## Computed density and mean nearest-neighbour distance of crystals that contain tellurium

The following table collects the calculated density and mean nearest-neighbour distance of 14 crystals that contain tellurium. The calculations were carried out in UPET 0.3.1 at the PET-OMAD-S level. Unlike the other columns, the mean atomic mass is obtained from the formula and not from calculation.

<table>
<tr><th>crystal</th><th>density (g/cm³)</th><th>mean atomic mass (u)</th><th>mean nearest-neighbour distance (Å)</th></tr>
<tr><td>Pb2TeSe (Pmma)</td><td>8.19</td><td>155.2</td><td>3.1583</td></tr>
<tr><td>Bi2Te3 (R-3m)</td><td>8.24</td><td>160.2</td><td>3.1243</td></tr>
<tr><td>Ag2Te (I4/mmm)</td><td>7.98</td><td>114.4</td><td>2.8577</td></tr>
<tr><td>LiHgTe (Pnma)</td><td>8.00</td><td>111.7</td><td>2.8495</td></tr>
<tr><td>Mg2Cd3Te5 (R3m)</td><td>5.02</td><td>102.4</td><td>2.7976</td></tr>
<tr><td>SiGeSn2Te8 (Pmmm)</td><td>5.90</td><td>113.2</td><td>2.7898</td></tr>
<tr><td>ZnCd2Hg3Te6 (P3m1)</td><td>6.87</td><td>138.1</td><td>2.7699</td></tr>
<tr><td>ZnCd4Te5 (Cm)</td><td>5.82</td><td>115.3</td><td>2.7410</td></tr>
<tr><td>NbTe2 (C2/m)</td><td>7.59</td><td>116.0</td><td>2.7389</td></tr>
<tr><td>ZnCd5Te6 (P31m)</td><td>5.82</td><td>116.1</td><td>2.7375</td></tr>
<tr><td>Ga2HgTe4 (I-42m)</td><td>6.52</td><td>121.5</td><td>2.6752</td></tr>
<tr><td>PtTeSe (P3m1)</td><td>10.12</td><td>133.9</td><td>2.5954</td></tr>
<tr><td>Zn2Cd2Te2SeS (P3m1)</td><td>5.51</td><td>90.2</td><td>2.4947</td></tr>
<tr><td>Sc3CuTe2S3 (P-62m)</td><td>3.18</td><td>61.1</td><td>2.3873</td></tr>
</table>

Crystals with a higher density tend to have a higher mean atomic mass as well. An exception is LiHgTe compared with ZnCd5Te6. Although LiHgTe has the higher density, 8.00 g/cm³ against 5.82 g/cm³, its mean atomic mass of 111.7 u is lower than the 116.1 u of ZnCd5Te6. The atoms of ZnCd5Te6 take up more room than those of LiHgTe, at 33.13 Å³ against 23.20 Å³ per atom. This is the reason why ZnCd5Te6 is less dense despite its heavier atoms. Of all crystals listed, PtTeSe has the highest density (10.12 g/cm³) and Sc3CuTe2S3 the lowest (3.18 g/cm³).